**Band gaps of crystals of space group C2**

Calculations with LDA, run in GPAW, gave the band gaps of 9 crystals of space group C2, which are listed in the table. The geometries came from an earlier relaxation with PBEsol. The mean atomic mass was derived from the formula of each crystal rather than calculated.

| crystal | band gap (eV) | mean atomic mass (u) |
|---|---|---|
| AlGa2In3As6 | 0.0 | 80 |
| TaNb3Bi4 | 0.0 | 162 |
| AlGa2In3Sb6 | 0.0 | 103 |
| AlGaAg2Te2Se2 | 0.5 | 91 |
| AlGa2In3P6 | 1.1 | 58 |
| Lu2NbVO8 | 2.6 | 52 |
| Al2BBiO6 | 3.5 | 37 |
| B3BiO6 | 3.8 | 34 |
| AlB2BiO6 | 4.0 | 35 |

A mean band gap of 3.5 eV was found for the 4 crystals that contain oxygen, and one of 0.3 eV for all others. Across the table, the mean atomic mass was generally lower for crystals whose band gap was larger. Against this tendency, AlGaAg2Te2Se2 had a larger band gap than AlGa2In3As6 (0.5 eV against 0.0 eV) but a mean atomic mass that was higher (91 u against 80 u).